The effective hole mass and band gap of crystals that contain aluminium

This table covers 21 crystals that contain aluminium. For each, the effective hole mass and band gap were computed with PBE+D3(BJ). VASP was used. A separate method, PBEsol, was used earlier to relax the structures. It is known that PBE+D3(BJ) usually gives band gaps smaller than those measured.

| crystal | structure | hole mass (mₑ) | band gap (eV) |
|---|---|---|---|
| AlGa2As3 | P-4m2 | 0.13 | 0.822 |
| Al2GaSb2As | Imm2 | 0.13 | 0.570 |
| AlGa4As4P | I-4m2 | 0.14 | 0.985 |
| AlIn3Hg2Te8 | C2 | 0.16 | 0.706 |
| AlInHgTe4 | I-4 | 0.20 | 1.037 |
| Al3InHg2Te8 | C2 | 0.21 | 0.906 |
| Al2GaAsP2 | Cm | 0.26 | 1.397 |
| Al3As2P | Imm2 | 0.28 | 1.434 |
| Al2AsP | Cc | 0.29 | 1.455 |
| Al3SbAsP | Pmm2 | 0.32 | 0.691 |
| Al4AsP3 | Cm | 0.32 | 1.459 |
| AlBPN | Pmc2_1 | 0.37 | 0.731 |
| AlBP2 | Pmc2_1 | 0.40 | 0.373 |
| Al2GaInN4 | P-42m | 0.49 | 1.935 |
| Al6GaBN8 | F-43m | 0.65 | 3.221 |
| AlBN2 | Pmc2_1 | 0.91 | 4.013 |
| LaAl2BiO6 | P4/nbm | 1.03 | 2.963 |
| Li3AlGa2SO5 | P1 | 1.07 | 3.186 |
| LaLuAl2O6 | P4/nbm | 1.10 | 3.554 |
| La4AlGa3O12 | R-3 | 1.73 | 4.240 |
| Al4N3F3 | C2 | 1.88 | 3.028 |

The effective hole mass and the band gap tend to rise together. A larger effective hole mass is mostly found with a larger band gap. Against this tendency, the band gap of AlBP2 (0.373 eV) is smaller than that of AlInHgTe4 (1.037 eV), although AlBP2 has a larger effective hole mass (0.40 mₑ against 0.20 mₑ). A further exception is given by Al3SbAsP and AlGa4As4P. The effective hole mass of Al3SbAsP is larger, 0.32 mₑ compared with 0.14 mₑ. Its band gap, however, is smaller: 0.691 eV for Al3SbAsP, 0.985 eV for AlGa4As4P. If only the 3 crystals that contain lanthanum are taken, the mean effective hole mass is 1.29 mₑ. For the others, the mean is 0.46 mₑ.